### Crystals of four elements, calculated longitudinal speed of sound and elastic constant C12

Calculated values (PET-OMat-S, UPET 0.3.1) of the longitudinal speed of sound and elastic constant C12 for 7 crystals of four elements follow. No calculation lies behind the mean atomic mass. The formula fixes it.

```
crystal,structure,longitudinal speed of sound (km/s),C12 (GPa),mean atomic mass (u)
Li2FeCuO4,I-4m2,7.229,96,24.7
ZrTi2WN4,P-3m1,7.462,126,53.4
YGaIn3N5,R3m,5.346,83,57.3
Al4CoNiPt2,I4mm,4.856,82,77.0
Na3CaYTe4,P-43m,3.200,22,78.7
Ni2Cu3AgSn2,R3m,3.952,104,81.7
CoCuAuSn,P3m1,3.467,95,109.5
```

Longitudinal speed of sound ranges from 3.200 km/s for Na3CaYTe4 to 7.462 km/s for ZrTi2WN4. Crystals with a higher longitudinal speed of sound mostly have a lower mean atomic mass. Compare ZrTi2WN4 with Li2FeCuO4: longitudinal speed of sound 7.462 km/s against 7.229 km/s, mean atomic mass 53.4 u against 24.7 u. The longitudinal speed of sound of ZrTi2WN4 is higher, yet its mean atomic mass is higher.